The table lists 14 crystals that contain magnesium. For each one it gives the minimum direct gap and mean nearest-neighbour distance. All values were calculated with rev-vdW-DF2 in VASP.

```
crystal     structure  minimum direct gap (eV)  mean nearest-neighbour distance (Å)
Li2Mg3F8         R-3m                    7.135                                1.986
MgGeF4         Pmn2_1                    4.316                                2.008
MgHgO2           R-3m                    2.275                                2.036
Mg2ZnSn3O6         Pm                    1.648                                2.046
MgSnO3            R-3                    2.847                                2.055
MgSnF4         Pmn2_1                    3.889                                2.098
MgCd2Sn3O6       P4mm                    0.804                                2.196
MgGa2Se4         R-3m                    0.169                                2.435
MgPbSeS        P6_3mc                    1.905                                2.608
MgGeTeSe        P-6m2                    0.854                                2.662
MgPbSe2           R3m                    1.831                                2.668
MgSn5S6          P4mm                    0.588                                2.670
MgSnSe2          P4mm                    0.472                                2.686
MgPbSeS          Amm2                    0.923                                2.688
```

Compare the minimum direct gap and mean nearest-neighbour distance columns. Mostly, where the minimum direct gap is larger, the mean nearest-neighbour distance is smaller. Not all crystals follow it. MgPbSeS (Amm2) has a larger minimum direct gap than MgGa2Se4, 0.923 eV versus 0.169 eV. Its mean nearest-neighbour distance, however, is larger: 2.688 Å versus 2.435 Å. There is a further exception. MgPbSe2 has a larger minimum direct gap than MgCd2Sn3O6, 1.831 eV against 0.804 eV. Its mean nearest-neighbour distance, however, is larger. The values are 2.668 Å for MgPbSe2 and 2.196 Å for MgCd2Sn3O6. Split the table into two groups. The 3 crystals that contain fluorine have a mean minimum direct gap of 5.113 eV. The rest have a mean of 1.301 eV. MgGa2Se4 has the smallest minimum direct gap of all entries. Li2Mg3F8 has the largest minimum direct gap.